Using MACE-MPA-0 in MACE, Young's modulus and elastic constant C33 were calculated for 11 crystals that contain silicon, and the table gives the results. As with any calculation of this kind, there is no indication of whether all these crystals can be made. Some exist only on paper.

| crystal | structure | Young's modulus (GPa) | C33 (GPa) |
|---|---|---|---|
| TaMo3Si4Ge4 | I4mm | 330 | 388.49 |
| Mo2Si3C5 | P3m1 | 233 | 341.50 |
| HfTa6SiC4 | P-6m2 | 225 | 381.14 |
| YMn6Si4Ge2 | P6/mmm | 200 | 308.60 |
| TaSi2SbO8 | I-4m2 | 178 | 417.86 |
| Cu4SiGeSn2O12 | R3 | 151 | 262.96 |
| VNiSi4 | R-3m | 146 | 178.96 |
| Ni4SiGe3 | I4mm | 117 | 336.80 |
| NiPdRu2Si2 | P-6m2 | 112 | 329.99 |
| CdCu3SiSnO8 | R3m | 82 | 130.12 |
| ScNiPtSi2 | I4mm | 69 | 172.56 |

Looking at the Young's modulus alone, the range runs from 69 GPa for ScNiPtSi2 to 330 GPa for TaMo3Si4Ge4. In most cases, the elastic constant C33 is higher where the Young's modulus is higher. Compare Mo2Si3C5 with TaSi2SbO8: Mo2Si3C5 has the higher Young's modulus, 233 GPa against 178 GPa, and still its elastic constant C33 (341.50 GPa) is lower than that of TaSi2SbO8 (417.86 GPa). Comparing YMn6Si4Ge2 with Ni4SiGe3 gives a further exception: the Young's modulus is higher for YMn6Si4Ge2 (200 GPa) than for Ni4SiGe3 (117 GPa), but the elastic constant C33 is lower for YMn6Si4Ge2 (308.60 GPa) than for Ni4SiGe3 (336.80 GPa). Taking the 3 crystals that contain tantalum as one group, their mean Young's modulus is 244 GPa, against 139 GPa for the rest.